Listed below are 8 crystals that contain titanium together with their Fermi velocity and density of states near the Fermi level. The values come from optB86b-vdW calculations performed in VASP. The geometries were taken from an earlier relaxation performed with r2SCAN. The mean atomic mass given in the table is derived from the composition alone.

```
crystal  structure  mean atomic mass (u)  mean Fermi velocity (×10⁵ m/s)  DOS within 0.2 eV of the Fermi level (states/eV per atom)
TiN       P6_3/mmc                  30.9                            4.80                                                      0.491
ZrTiN2      P4/mmm                  41.8                            7.17                                                      0.424
TiInNi2    Heusler                  70.0                            2.85                                                      0.887
TiRu          Imma                  74.5                            3.92                                                      0.791
TiPd        P4/nmm                  77.1                            2.57                                                      1.071
TiPt        P4/nmm                 121.5                            3.23                                                      1.120
TiAu        P4/nmm                 122.4                            4.17                                                      0.540
TiHg        P4/nmm                 124.2                            2.90                                                      1.025
```

There is a general tendency for the density of states near the Fermi level to decrease as the Fermi velocity increases, with some departures from it. One departure concerns TiPt and TiInNi2. The Fermi velocity is 3.23 ×10⁵ m/s for TiPt and 2.85 ×10⁵ m/s for TiInNi2, while the density of states near the Fermi level is 1.120 states/eV per atom and 0.887 states/eV per atom respectively, so the density of states near the Fermi level of TiPt is higher despite the higher Fermi velocity. The density of states near the Fermi level is highest for TiPt and lowest for ZrTiN2, with values of 1.120 states/eV per atom and 0.424 states/eV per atom respectively.